The following table contains calculated values of the densities of states near the Fermi level for 7 crystals that contain boron. The calculations were carried out in Quantum ESPRESSO 7.5 with RPBE. The crystal structures had been relaxed with PBEsol before these calculations. It should be noted that the mean atomic mass is taken from the formula rather than from the calculations.

| crystal | structure | DOS within 0.2 eV of the Fermi level (states/eV per atom) | mean atomic mass (u) |
|---|---|---|---|
| Ni6BAs2 | P-62m | 0.262 | 57.0 |
| Ni6BC2 | P-62m | 0.472 | 43.0 |
| B3SbP4 | P-4m2 | 0.191 | 34.8 |
| In2BAs3 | Imm2 | 0.024 | 77.5 |
| Al2B2SbN3 | Amm2 | 0.165 | 29.9 |
| Ni6Sn2B | P-62m | 0.475 | 66.7 |
| Ni6Si2B | P-62m | 0.442 | 46.6 |

The values of the mean atomic mass and of the density of states near the Fermi level show no evident relation to each other in this table. In this set, the density of states near the Fermi level is highest for Ni6Sn2B and lowest for In2BAs3, with values of 0.475 states/eV per atom and 0.024 states/eV per atom.